Below are the work function and density of states near the Fermi level of 8 films that contain tantalum. The calculations used optB88-vdW as implemented in CP2K 2026.2. The geometries used here come from earlier relaxations with r2SCAN.

```
crystal,crystal structure,film,work function (eV),DOS within 0.2 eV of the Fermi level (states/eV per atom)
Ta8Pt(100),I4/mmm,9.6 Å,4.2,1.14
TaAl5Rh4(110),P4/mmm,6.2 Å,4.8,0.66
TiTa2Si2(100),P4/mbm,13.2 Å,4.5,0.62
TaSn2(101),I4/mcm,8.6 Å,4.5,0.53
TaN(11-20),WC type,8.8 Å,4.7,0.52
TiTaCN(11-20),R3m,6.1 Å,4.1,0.46
TaWN2(100),Imm2,8.7 Å,4.8,0.34
TaSiC2(11-20),R3m,4.8 Å,4.7,0.28
```

Sorting the rows by work function leaves the density of states near the Fermi level without any recognisable pattern.